The table below lists density, mean nearest-neighbour distance and band gap for 13 crystals of space group I-42m that contain tellurium. All values are calculated, using HSE06 in VASP.

| crystal | density (g/cm³) | mean nearest-neighbour distance (Å) | band gap (eV) |
|---|---|---|---|
| Zn2AlCuTe4 | 5.34 | 2.628 | 2.12 |
| AlCd2AuTe4 | 6.11 | 2.704 | 1.27 |
| GaAgHg2Te4 | 6.83 | 2.714 | 0.55 |
| ZnCu2SiTe4 | 5.66 | 2.566 | 1.12 |
| AlCd2CuTe4 | 5.45 | 2.690 | 1.79 |
| NbCu3Te4 | 6.02 | 2.605 | 0.48 |
| MgAg2SnTe4 | 5.35 | 2.787 | 0.88 |
| NaAlCd2Te4 | 4.68 | 2.729 | 2.00 |
| CdAg2GeTe4 | 5.84 | 2.689 | 0.57 |
| AlCd2AgTe4 | 5.46 | 2.707 | 1.76 |
| AlAgHg2Te4 | 6.58 | 2.708 | 0.95 |
| LiAlCd2Te4 | 4.89 | 2.699 | 2.39 |
| CdAg2SnTe4 | 5.83 | 2.794 | 0.61 |

In this set, mean nearest-neighbour distance and band gap look unrelated. ZnCu2SiTe4 has the smallest mean nearest-neighbour distance here, 2.566 Å. At the other end is CdAg2SnTe4, with 2.794 Å.